Ionisation energy, band gap and electron affinity of films that contain boron

What follows is a table of 17 films that contain boron. The ionisation energy, band gap and electron affinity given for each were calculated in Quantum ESPRESSO 7.5 with PBE.

| crystal | crystal structure | film | ionisation energy (eV) | band gap (eV) | electron affinity (eV) |
|---|---|---|---|---|---|
| LiBO2(110) | I-42d | 4.5 Å | 6.15 | 5.05 | 1.10 |
| AlB3N4(11-20) | P3m1 | 5.4 Å | 5.47 | 2.46 | 3.01 |
| AlGaB2N4(11-20) | P3m1 | 4.3 Å | 4.97 | 1.56 | 3.41 |
| LiBC(11-20) | P6_3/mmc | 4.1 Å | 3.78 | 0.26 | 3.52 |
| AlBN2(010) | Cm | 4.1 Å | 4.85 | 1.29 | 3.56 |
| B2PN(11-20) | P3m1 | 7.2 Å | 4.93 | 1.03 | 3.90 |
| Al2GaB3P3N3(10-10) | P31m | 4.8 Å | 5.42 | 1.48 | 3.94 |
| InBBiAs(11-20) | R3m | 4.1 Å | 4.72 | 0.77 | 3.96 |
| Ga3B2SbAs4(11-20) | R3m | 7.7 Å | 4.92 | 0.85 | 4.07 |
| B2SbAs(11-20) | R3m | 3.6 Å | 5.15 | 1.08 | 4.07 |
| GaBSb2(11-20) | R3m | 4.1 Å | 5.01 | 0.91 | 4.10 |
| GaBAs2(11-20) | P3m1 | 9.3 Å | 4.88 | 0.74 | 4.14 |
| InBP2(11-20) | – | 7 Å, P at the surface | 4.84 | 0.60 | 4.24 |
| Al3B2As3P2(11-20) | R3m | 7.5 Å | 5.23 | 0.82 | 4.41 |
| BP(10-10) | wurtzite | 16.6 Å | 4.92 | 0.47 | 4.45 |
| AlB2SbP2(11-20) | P3m1 | 7.2 Å | 4.90 | 0.35 | 4.54 |
| AlBAs2(110) | C2/m | 3.5 Å | 4.84 | 0.28 | 4.56 |

Crystals with a larger band gap tend to have a higher ionisation energy as well, though the rule is not without exceptions. AlBN2(010) is an exception: its band gap is larger than that of Al3B2As3P2(11-20) (1.29 eV against 0.82 eV), yet its ionisation energy is lower, 4.85 eV against 5.23 eV.